r2SCAN calculations with VASP 6.6.1 were performed for 7 crystals of space group P4/mmm that contain fluorine, and the resulting band gaps are given in the table. All calculations were carried out on structures previously relaxed with PBEsol. Mean atomic masses were obtained from the formulae rather than from the calculations.

| crystal | band gap (eV) | mean atomic mass (u) |
|---|---|---|
| Cs2ClF | 5.41 | 80.1 |
| Pb2SbF | 0.00 | 138.8 |
| AlSnS2F | 0.00 | 45.8 |
| Na2ClF | 6.10 | 25.1 |
| Ba2SbF | 0.00 | 103.9 |
| SrAlS2F | 0.79 | 39.5 |
| SrZnF4 | 4.77 | 38.2 |

As a general tendency, crystals whose mean atomic mass is higher have a smaller band gap. An exception is provided by Cs2ClF and SrAlS2F: Cs2ClF has the higher mean atomic mass (80.1 u against 39.5 u), yet its band gap is larger (5.41 eV against 0.79 eV).